The table below lists the minimum direct gaps of 11 crystals that contain tellurium, calculated with HSE06@PBE in GPAW. Before these calculations, the structures had been relaxed with PBE. The mean atomic mass column does not come from the calculations but from the chemical formula.

| crystal | structure | mean atomic mass (u) | minimum direct gap (eV) |
|---|---|---|---|
| BeTe | wurtzite | 68.3 | 3.5 |
| MgZnTe2 | P-4m2 | 86.2 | 2.2 |
| MgCdTe2 | P3m1 | 98.0 | 1.9 |
| AlAgTe2 | I-42d | 97.5 | 1.9 |
| Pb2TeS | C2/m | 143.5 | 1.6 |
| TeSe2 | P4_32_12 | 95.2 | 1.5 |
| ZnPbTe2 | P6_3mc | 131.9 | 1.4 |
| Hg2Pb2Te3Se | Cm | 159.7 | 1.2 |
| InSbTe3 | Cc | 123.9 | 1.1 |
| MgBeTe4 | P2_1/c | 90.6 | 1.1 |
| Ga2TeS | Ima2 | 74.8 | 0.5 |

Knowing the minimum direct gap of one of these crystals doesn't tell you much about its mean atomic mass. BeTe has the largest minimum direct gap in the table, 3.5 eV, and Ga2TeS the smallest, 0.5 eV.